## A table of point defects in crystals that contain silicon with their change in volume per atom, distance to the site's neighbours and density of states near the Fermi level

The following table collects the change in volume per atom, distance to the site's neighbours and density of states near the Fermi level for 13 point defects in crystals that contain silicon. Every entry comes from a calculation with PBEsol in VASP 6.6.1.

| crystal | crystal structure | defect | change in volume (%) | mean distance to neighbours (Å) | DOS within 0.4 eV of the Fermi level (states/eV per atom) |
|---|---|---|---|---|---|
| MoSi3C4 | P3m1 | P-doped, cell of 32 atoms | 3.183 | 2.18 | 0.3 |
| CoPtSi4 | P4/mmm | Cu-doped, cell of 24 atoms | 1.940 | 2.42 | 0.2 |
| LaCu2Si2 | I4/mmm | Ga-doped, cell of 25 atoms | 0.764 | 2.48 | 0.3 |
| Si2GeC | P-4m2 | Sb-doped, cell of 32 atoms | 1.958 | 2.48 | 0.2 |
| LaIrSi3 | I4mm | Ge-doped, cell of 25 atoms | 0.655 | 2.61 | 0.3 |
| PdIrSi2 | Pmn2_1 | 12.5% Zn | 0.127 | 2.64 | 0.2 |
| W5Si8Ge2 | I4mm | 20% Nb | 1.350 | 2.69 | 0.2 |
| Ta5Si3 | I4/mcm | Sb-doped, cell of 32 atoms | 1.934 | 2.70 | 0.4 |
| TiNiSi2 | P4/mmm | 25% Zr | 3.764 | 2.70 | 0.5 |
| TiTaSi2Ge2 | C2 | 8.33% In | 1.749 | 2.80 | 0.3 |
| Ti4Si3Ge | Fmmm | Sb-doped, cell of 32 atoms | 2.210 | 2.84 | 0.6 |
| Si2C | P-3m1 | Sn-doped, cell of 24 atoms | 18.109 | 2.94 | 0.2 |
| CaSi2 | R-3m | Sr-doped, cell of 36 atoms | 0.958 | 3.12 | 0.3 |

The largest change in volume per atom in the table belongs to Sn-doped Si2C (18.109 %). The smallest belongs to PdIrSi2 with 12.5% Zn (0.127 %). Plotting density of states near the Fermi level against change in volume per atom for this table would show a scatter without a clear trend. If we pick out the 3 crystals that contain carbon, their mean change in volume per atom is 7.750 %, compared with 1.545 % for the remaining ones. Cu-doped CoPtSi4 and Sb-doped Ta5Si3 are close in change in volume per atom (1.940 % and 1.934 %) and still differ clearly in density of states near the Fermi level (0.2 states/eV per atom and 0.4 states/eV per atom).